The following table contains calculated distance to the site's neighbours and change in volume per atom for 7 arsenic-doped crystals. All calculations used GFN1-xTB and were run in tblite.

| crystal | crystal structure | defect | mean distance to neighbours (Å) | change in volume (%) |
|---|---|---|---|---|
| Ru | hcp | As-doped, cell of 36 atoms | 2.7463 | -0.450 |
| GeSn | wurtzite | As-doped, cell of 48 atoms | 2.6714 | 0.224 |
| WSeS | P-3m1 | As-doped, +1.5% biaxial strain in the (0001) plane, cell of 24 atoms | 2.5255 | -1.710 |
| WS2 | P6_3/mmc | As-doped, cell of 24 atoms | 2.5217 | -2.296 |
| CoSi2 | fluorite | As-doped, cell of 24 atoms | 2.3313 | -0.366 |
| BeTe | wurtzite | As-doped, cell of 36 atoms | 2.2834 | -1.429 |
| BP | Imm2 | As-doped, −1.2% biaxial strain in the (110) plane, cell of 32 atoms | 2.0079 | 0.269 |

We find no consistent trend linking the change in volume per atom to the distance to the site's neighbours among the entries listed. The distance to the site's neighbours ranges from 2.0079 Å for As-doped BP to 2.7463 Å for As-doped Ru.